Calculations with PBE in VASP gave net spin moments per atom outside the frozen 4f shells for 7 crystals of three elements. The results are listed below. Unlike the other values, the mean atomic mass is fixed by the formula.

\begin{tabular}{lrr}
\hline
crystal & net moment per atom, without frozen 4f (μB) & mean atomic mass (u) \\
\hline
TbCrB2 (Imma) & 0.00 & 58.14 \\
PrMnPb2 (P-62m) & 0.03 & 152.56 \\
Sm3In9Co2 (C2/m) & 0.00 & 114.45 \\
HoFe4Si6 (I-42m) & 0.08 & 50.62 \\
TmMn12Fe (Fm-3c) & 0.00 & 63.15 \\
Li12DyFe (Fm-3c) & 0.10 & 21.54 \\
ErFe4B4 (P4\_2/nmc) & 0.11 & 48.21 \\
\hline
\end{tabular}

The mean net spin moment per atom outside the frozen 4f shells is 0.07 μB for the 4 crystals that contain iron. It is 0.01 μB for the rest. Sorted by mean atomic mass, the crystals show a mostly falling net spin moment per atom outside the frozen 4f shells. A crystal with a higher mean atomic mass usually has a smaller net spin moment per atom outside the frozen 4f shells. Compare PrMnPb2 and TbCrB2. For PrMnPb2, the mean atomic mass is 152.56 u, for TbCrB2 it is 58.14 u. So the mean atomic mass of PrMnPb2 is higher. But the net spin moment per atom outside the frozen 4f shells of PrMnPb2, 0.03 μB, is larger than that of TbCrB2, 0.00 μB.